Band gap and ionisation energy across films with (11-20) faces that contain nitrogen, calculated values

I ran WC calculations in GPAW for 10 films with (11-20) faces that contain nitrogen and collected their band gap and ionisation energy in the table below. The crystal structures were relaxed beforehand with PBEsol.

| crystal | crystal structure | film | band gap (eV) | ionisation energy (eV) |
|---|---|---|---|---|
| In2AsN(11-20) | R3m | 5.8 Å | 0.255 | 4.747 |
| Ga4SbAsN2(11-20) | – | 7 Å, Sb at the surface | 0.568 | 4.639 |
| Ga2AsN(11-20) | – | 7 Å, As at the surface | 0.630 | 4.932 |
| Ga4AsPN2(11-20) | – | 7 Å, P at the surface | 0.652 | 5.095 |
| AlBPN(11-20) | R3m | 9.5 Å | 0.963 | 5.056 |
| AlGaPN(11-20) | P3m1 | 5.3 Å | 1.026 | 5.392 |
| In3SbPN(11-20) | P3m1 | 4.0 Å | 1.489 | 5.007 |
| AlBN2(11-20) | P3m1 | 4.3 Å | 1.886 | 4.976 |
| GaAlN2(11-20) | R3m | 9.4 Å | 2.111 | 5.760 |
| ScAlN2(11-20) | P3m1 | 6.7 Å | 2.300 | 4.418 |

Comparing band gap with ionisation energy across these crystals gives no recognisable trend.